**Data set of band gap and mean nearest-neighbour distance for crystals of space group Cm that contain nitrogen**

Each row of the table is one of 10 crystals of space group Cm that contain nitrogen, and the columns give the band gap and mean nearest-neighbour distance. All values come from calculations with LDA, run in the unnamed plane-wave code.

\begin{tabular}{lrr}
\hline
crystal & band gap (eV) & mean nearest-neighbour distance (Å) \\
\hline
B4PN3 & 0.993 & 1.614 \\
B2PN & 1.050 & 1.681 \\
B4P3N & 0.375 & 1.767 \\
GaAlN2 & 3.091 & 1.891 \\
Al3In5P4N4 & 0.000 & 2.093 \\
NbWCN & 0.000 & 2.161 \\
Al4Ga2As3P2N & 0.000 & 2.215 \\
Al6As3P2N & 0.307 & 2.215 \\
Ga6As3P2N & 0.000 & 2.225 \\
AlGa5As3P2N & 0.000 & 2.226 \\
\hline
\end{tabular}

As a general tendency, the band gap is smaller where the mean nearest-neighbour distance is larger. Not every pair follows the trend. Al6As3P2N, whose mean nearest-neighbour distance is larger than that of Al3In5P4N4 (2.215 Å versus 2.093 Å), has a band gap of 0.307 eV, which is larger than the 0.000 eV found for Al3In5P4N4. The same kind of exception appears for GaAlN2 and B4PN3. Although GaAlN2 has the larger mean nearest-neighbour distance, with 1.891 Å against 1.614 Å, the band gap of GaAlN2 is larger, at 3.091 eV compared with 0.993 eV for B4PN3. If the table is split into the 4 crystals that contain arsenic and the rest, the mean band gap is 0.077 eV for the first group and 0.918 eV for the second. The band gaps from LDA usually come out smaller than measured band gaps.